### Calculated Fermi velocity and product of resistivity and mean free path for crystals of two elements

The table lists 15 crystals of two elements with their Fermi velocity and product of resistivity and mean free path, calculated with PBE+D3(BJ) in VASP.

| crystal | structure | mean Fermi velocity (×10⁵ m/s) | resistivity × mean free path (×10⁻¹⁶ Ω m²) |
|---|---|---|---|
| ZrF | R-3m | 2.434 | 56.84 |
| CaSi2 | R-3m | 4.048 | 42.63 |
| LaI2 | I4/mmm | 4.308 | 37.50 |
| InAs | P4/nmm | 5.092 | 35.95 |
| InP | P4/nmm | 3.800 | 34.09 |
| VS2 | R3m | 2.079 | 24.76 |
| BiI2 | I4/mmm | 5.322 | 20.50 |
| SbI2 | I4/mmm | 5.514 | 20.24 |
| NbTe2 | R3m | 2.526 | 19.57 |
| FeS | P4/nmm | 3.109 | 18.55 |
| VSe2 | R-3m | 3.346 | 16.81 |
| NbSe2 | R3m | 2.619 | 15.91 |
| CoS | P4/nmm | 3.054 | 11.01 |
| TaO2 | R-3m | 3.116 | 9.59 |
| NiS | P4/nmm | 3.363 | 7.87 |

The product of resistivity and mean free path does not follow the Fermi velocity in any clear way here. Averaged over the 4 crystals that contain sulfur, the product of resistivity and mean free path is 15.55 ×10⁻¹⁶ Ω m². For the remaining crystals the mean is 28.15 ×10⁻¹⁶ Ω m².